# Table of density of states near the Fermi level, density and mean nearest-neighbour distance for crystals that contain lanthanum

Below are 18 crystals that contain lanthanum with their density of states near the Fermi level, density and mean nearest-neighbour distance. The values come from PBEsol calculations run in VASP. No calculation lies behind the mean atomic mass. It follows directly from the formula.

```
crystal                    DOS within 0.2 eV of the Fermi level (states/eV per atom)  mean atomic mass (u)  density (g/cm³)  mean nearest-neighbour distance (Å)
LaGaAu (P6_3/mmc)                                                               0.73                135.20             9.87                               2.8470
LaIrGe (I4_1md)                                                                 0.51                134.59            10.11                               2.6537
La3In (Cu3Au type)                                                              1.30                132.89             7.19                               3.5135
La2In (P6_3/mmc)                                                                1.49                130.88             7.02                               3.2965
La6AlSb (P4/mmm)                                                                1.31                122.78             6.92                               3.4581
La2InRh2 (P4/mbm)                                                               0.61                119.69             8.83                               2.8840
LaIn2Pd (Cmmm)                                                                  0.57                118.74             8.18                               2.8400
LaIn5Rh (P4/mmm)                                                                0.34                116.56             8.25                               2.9048
La2NiCuSb4 (P-4m2)                                                              0.43                110.89             7.75                               2.8731
LaY2 (P-6m2)                                                                    1.82                105.57             5.42                               3.5225
La6ZnAlC2 (P4/mmm)                                                              1.06                 94.98             5.87                               2.7702
La2Be3Sb4 (P-6m2)                                                               0.29                 87.99             5.10                               2.5645
La2MnFeSi2 (P-4m2)                                                              1.05                 74.13             6.33                               2.5696
LaB2 (P6/mmm)                                                                   0.57                 53.51             6.68                               2.2174
Li2La (P6/mmm)                                                                  0.99                 50.93             3.30                               3.0958
LaNiO3 (cubic perovskite)                                                       0.28                 49.12             7.54                               2.0472
BaLaFe2O6 (Fm-3m)                                                               0.34                 48.39             7.01                               2.0874
La2FeSiO6 (P4/mmm)                                                              0.21                 45.77             6.99                               1.9737
```

Crystals with a larger mean nearest-neighbour distance tend to have a higher density of states near the Fermi level as well. Compare LaIn5Rh with La2MnFeSi2. With 2.9048 Å against 2.5696 Å, LaIn5Rh has the larger mean nearest-neighbour distance. Its density of states near the Fermi level, however, is lower, at 0.34 states/eV per atom against 1.05 states/eV per atom.